**Calculated electron affinity, band gap and mean nearest-neighbour distance of films with (100) faces**

Below are 8 films with (100) faces with their electron affinity, band gap and mean nearest-neighbour distance. The values come from PBE calculations run in VASP.

| crystal | crystal structure | film | electron affinity (eV) | band gap (eV) | mean nearest-neighbour distance (Å) |
|---|---|---|---|---|---|
| SrZrO3(100) | Pnma | 11.8 Å | 2.1 | 3.62 | 2.1270 |
| YClO(100) | P4/nmm | 5.9 Å | 3.2 | 3.46 | 2.3468 |
| AlGa4P5(100) | I-4 | 8.7 Å | 3.4 | 1.21 | 2.3827 |
| GaIn2P3(100) | I-4m2 | 4.1 Å | 3.9 | 1.50 | 2.4233 |
| Al6Sb2AsP3(100) | C2 | 12.3 Å | 4.3 | 0.91 | 2.4345 |
| CdHg4S5(100) | I-4m2 | 8.5 Å | 4.8 | 0.85 | 2.5116 |
| NaAg4Br5(100) | C2/m | 12.0 Å | 5.3 | 0.81 | 2.7401 |
| TiO2(100) | rutile | 9.3 Å | 5.3 | 2.39 | 1.8558 |

Among these crystals, SrZrO3(100) has the largest band gap (3.62 eV) and NaAg4Br5(100) the smallest band gap (0.81 eV). Where the band gap is larger, the mean nearest-neighbour distance is mostly smaller. Not every crystal fits. SrZrO3(100) has the larger band gap (3.62 eV, against 2.39 eV for TiO2(100)) but the larger mean nearest-neighbour distance (2.1270 Å, against 1.8558 Å).